Band gap, ionisation energy and electron affinity across films that contain gold, calculated values

Below are the band gap, ionisation energy and electron affinity for 7 films that contain gold. All values come from PBE calculations that I ran in CP2K 2026.2. The geometries come from an earlier relaxation with PBEsol.

| crystal | crystal structure | film | band gap (eV) | ionisation energy (eV) | electron affinity (eV) |
|---|---|---|---|---|---|
| AuAsTe2(11-20) | P3m1 | 4.7 Å | 0.22 | 4.5 | 4.32 |
| Au2O3(010) | Fdd2 | 12.8 Å | 0.23 | 6.5 | 6.31 |
| AlAuS3(010) | Cc | 11.3 Å | 0.69 | 6.1 | 5.43 |
| GaAuTe2(11-20) | R3m | 8.9 Å | 0.51 | 4.8 | 4.29 |
| ScAuSn(110) | half-Heusler | 4.5 Å | 0.34 | 4.1 | 3.79 |
| RbAuO2(100) | Cmcm | 4.7 Å | 1.61 | 3.2 | 1.54 |
| AlAuAsBr(010) | Cc | 13.7 Å | 1.79 | 5.3 | 3.54 |

- I find the highest ionisation energy for Au2O3(010), 6.5 eV, and the lowest ionisation energy for RbAuO2(100), 3.2 eV.
- I see a tendency for the electron affinity to follow the ionisation energy: where the ionisation energy is higher, the electron affinity is mostly larger too.
- Not every crystal fits. Compared with AuAsTe2(11-20), AlAuAsBr(010) has a higher ionisation energy (5.3 eV versus 4.5 eV) but a smaller electron affinity (3.54 eV versus 4.32 eV).